### Table of maximum zone-centre phonon frequency without LO shift, bulk modulus, Poisson's ratio and Debye temperature for crystals that contain selenium

LAMMPS 22 Jul 2025 calculations at the Stillinger-Weber level provide the maximum zone-centre phonon frequency without LO shift, bulk modulus, Poisson's ratio and Debye temperature listed here for 12 crystals that contain selenium.

| crystal | max. phonon at Γ, no LO shift (cm⁻¹) | bulk modulus (GPa) | Poisson's ratio | elastic Debye temperature (K) |
|---|---|---|---|---|
| Zn2Cd2SeS3 (Cm) | 431.95 | 68 | 0.2758 | 321.90 |
| Zn2TeSe (Pmn2_1) | 320.15 | 76 | 0.3155 | 274.12 |
| Hg5Te4Se (Imm2) | 202.47 | 44 | 0.3466 | 142.18 |
| Cd4HgSe5 (Imm2) | 256.11 | 53 | 0.2732 | 233.35 |
| Cd4TeSe2S (Cm) | 356.26 | 52 | 0.2625 | 247.58 |
| Cd2HgSeS2 (Imm2) | 367.69 | 59 | 0.2703 | 257.47 |
| Zn6Cd2SeS7 (P3m1) | 458.84 | 82 | 0.3234 | 325.74 |
| Hg4TeSe3 (P-43m) | 210.72 | 49 | 0.3413 | 157.50 |
| Zn5Te4Se (Imm2) | 306.60 | 61 | 0.3232 | 232.56 |
| Cd5Te4Se (Imm2) | 232.57 | 44 | 0.2916 | 199.19 |
| Zn3CdHgSe5 (Imm2) | 321.95 | 60 | 0.3097 | 237.02 |
| Zn4TeSeS2 (Pmm2) | 442.76 | 87 | 0.3451 | 293.32 |

The highest Debye temperature in the table belongs to Zn6Cd2SeS7 (325.74 K), the lowest to Hg5Te4Se (142.18 K). Where the Debye temperature is higher, the maximum zone-centre phonon frequency without LO shift tends to be higher too. Zn2TeSe and Cd4TeSe2S go against this tendency. The Debye temperature of Zn2TeSe is higher (274.12 K against 247.58 K), but its maximum zone-centre phonon frequency without LO shift is lower (320.15 cm⁻¹ against 356.26 cm⁻¹).

Calculations of this kind do not show whether all of these crystals can be made, and some of them exist only on paper.